The table below lists maximum atomic spin moment and formation energy for 11 crystals of space group P4mm that contain palladium, calculated with PBE in Quantum ESPRESSO 7.5. Some of these crystals exist only on paper. Calculations of this kind cannot show whether all of them can be made.

```
crystal      max. spin moment of an atom (μB)  formation energy (eV/atom)
MnFePdPt                                3.846                       -0.13
MnFe2Ni8Pd                              3.345                       -0.10
Mn2PdPt                                 3.190                       -0.07
MnFe3Co2Pd2                             3.447                       -0.06
FeNi9PdPt                               2.937                       -0.05
MnFe3Ni2Pd2                             3.493                       -0.04
Ni2PdPt                                 0.804                       -0.02
FePdRh2                                 2.968                        0.00
FeCo2Pd                                 2.872                        0.00
MnCo2Pd                                 3.443                        0.01
Mn2Ni3Pd3N2                             4.170                        0.14
```

Of all entries, Mn2Ni3Pd3N2 shows the largest maximum atomic spin moment and Ni2PdPt the smallest: 4.170 μB against 0.804 μB. The data show no consistent pattern between formation energy and maximum atomic spin moment. The 7 entries that contain manganese have an average maximum atomic spin moment of 3.562 μB, compared with 2.395 μB for all other entries.